## Density of states near the Fermi level and work function of films with (11-20) faces

Below are 8 films with (11-20) faces with their density of states near the Fermi level and work function. All values were calculated with PBE using CP2K.

```
crystal        crystal structure                    film  DOS within 0.2 eV of the Fermi level (states/eV per atom)  work function (eV)
Li3Sc2(11-20)                  –  8 Å, Sc at the surface                                                       1.90                3.10
Lu(11-20)                    hcp                   5.3 Å                                                       1.89                2.80
TiCu(11-20)              WC type                   6.8 Å                                                       1.28                3.57
Ti2C(11-20)                 R-3m                   6.2 Å                                                       1.23                2.86
TaCu(11-20)              WC type                   5.6 Å                                                       1.11                3.78
TaNbSi(11-20)               P3m1                   5.0 Å                                                       0.87                4.26
Re(11-20)                    hcp                   8.3 Å                                                       0.78                4.54
InAg2(11-20)                R-3m                   4.7 Å                                                       0.51                4.29
```

Values of work function range from 2.80 eV for Lu(11-20) to 4.54 eV for Re(11-20). On the whole, the work function falls as the density of states near the Fermi level rises. Compare Li3Sc2(11-20) with Lu(11-20): the density of states near the Fermi level is 1.90 states/eV per atom against 1.89 states/eV per atom, so higher for Li3Sc2(11-20), while the work function of Li3Sc2(11-20) is larger, 3.10 eV against 2.80 eV.